Worked example: band gap and Debye temperature of crystals of three elements

The band gap and Debye temperature of 14 crystals of three elements appear in the table that follows. They come from calculations with PBEsol, carried out in VASP.

| crystal | structure | band gap (eV) | elastic Debye temperature (K) |
|---|---|---|---|
| CsSrF3 | cubic perovskite | 6.255 | 265.73 |
| Li4H3Cl | Pm-3m | 3.890 | 730.67 |
| SrZrO3 | Pnma | 3.730 | 551.72 |
| Al3InN4 | P-43m | 2.466 | 676.96 |
| Al3InAs4 | R3m | 0.918 | 330.89 |
| Al2PbTe4 | I422 | 0.833 | 176.03 |
| OsSnSe | Pmn2_1 | 0.563 | 348.50 |
| CsSnAs | P6_3mc | 0.377 | 177.69 |
| SrFeO2 | P4/mmm | 0.000 | 531.01 |
| Mg3Zn2Se5 | I4/mmm | 0.000 | 358.54 |
| CaNbO3 | cubic perovskite | 0.000 | 536.77 |
| KFeF3 | cubic perovskite | 0.000 | 394.44 |
| Al4P3N | Pm-3m | 0.000 | 657.21 |
| IrRuO4 | Cmmm | 0.000 | 503.02 |

Of all the crystals listed, Li4H3Cl has the highest Debye temperature (730.67 K) and Al2PbTe4 the lowest (176.03 K). In this table there is no clear relation between the band gap and the Debye temperature. One should expect band gaps from PBEsol to be somewhat smaller than those found by measurement.